In what follows, 9 films with (0001) faces are compared by their mean nearest-neighbour distance and surface energy, all calculated with PBEsol in GPAW.

```
crystal,crystal structure,film,mean nearest-neighbour distance (Å),surface energy (J/m²)
Bi(0001),R-3m,3.9 Å,3.074,0.2
Zr3Hf(0001),P6_3/mmc,5.1 Å,2.916,1.7
TaSi2(0001),P6_422,8.7 Å,2.577,2.6
NbMo3(0001),R-3m,5.5 Å,2.535,3.3
Ni3Sn(0001),P6_3/mmc,6.3 Å,2.526,1.7
Co(0001),P6_3/mmc,6.0 Å,2.421,2.6
Lu2O3(0001),P-3m1,5.7 Å,2.226,0.9
Rh2O3(0001),R-3c,4.6 Å,1.922,1.3
Ge3N4(0001),P6_3/m,7.7 Å,1.812,2.2
```

With 3.3 J/m², NbMo3(0001) has the highest surface energy in the table, and Bi(0001) has the lowest, at 0.2 J/m². Here the surface energy and the mean nearest-neighbour distance appear to vary independently of each other.